**Results for crystals that contain bismuth: mean nearest-neighbour distance, formation energy and density**

Each row is one of 8 crystals that contain bismuth. The columns hold the mean nearest-neighbour distance, formation energy and density. We calculated them in SIESTA 5.4.2 with LDA.

```
crystal       structure  mean nearest-neighbour distance (Å)  formation energy (eV/atom)  density (g/cm³)
K2TaBiO6         P4/mmm                                2.167                     −2.2101             6.95
Ba2TaBiO6        P4/mmm                                2.232                     −2.8168             8.22
AuBiNCl             R3m                                2.508                      0.2200            10.09
LiIn2BiSe2        I-4m2                                2.605                     −0.5171             5.84
ScIn2Bi2As        P-6m2                                2.715                     −0.1608             6.31
GeBi2Te2Se2       I-4m2                                2.915                     −0.0754             7.16
Ge2Bi4Te5Se3        R3m                                2.949                     −0.2352             7.50
GeSnBi4Te8         C2/m                                3.044                     −0.2156             7.60
```

The density and the formation energy do not follow each other in any clear way in this set. AuBiNCl has the highest density in the table, at 10.09 g/cm³. LiIn2BiSe2 has the lowest density, at 5.84 g/cm³.